For 8 films with (010) faces that contain antimony, the maximum atomic spin moment and mean nearest-neighbour distance were calculated with PBE, using VASP, and the results are collected in the following table.

```
crystal,crystal structure,film,max. spin moment of an atom (μB),mean nearest-neighbour distance (Å)
CrSb2(010),Pnnm,13.8 Å,3.4,2.731
FeSb2(010),–,"13 Å, Sb at the surface",2.0,2.564
Fe3Sn2Sb4(010),–,"10 Å, Sn at the surface",1.9,2.552
Fe2SnSb3(010),–,"13 Å, Sn at the surface",1.6,2.548
Fe2Sb3As(010),–,"13 Å, As at the surface",1.4,2.469
Fe3Sb4As2(010),–,"10 Å, As at the surface",1.9,2.464
Fe2Sb3P(010),–,"13 Å, P at the surface",0.8,2.409
Fe3Sb4P2(010),–,"10 Å, P at the surface",1.0,2.362
```

If the crystals are compared pairwise, the one with the larger mean nearest-neighbour distance mostly also has the larger maximum atomic spin moment. If Fe2SnSb3(010) is compared with Fe3Sb4As2(010), the tendency is seen to be reversed. The mean nearest-neighbour distance of Fe2SnSb3(010) (2.548 Å) is larger than that of Fe3Sb4As2(010) (2.464 Å), whereas its maximum atomic spin moment (1.6 μB) is smaller than that of Fe3Sb4As2(010) (1.9 μB). The largest maximum atomic spin moment in the table is found for CrSb2(010), at 3.4 μB, and the smallest maximum atomic spin moment for Fe2Sb3P(010), at 0.8 μB.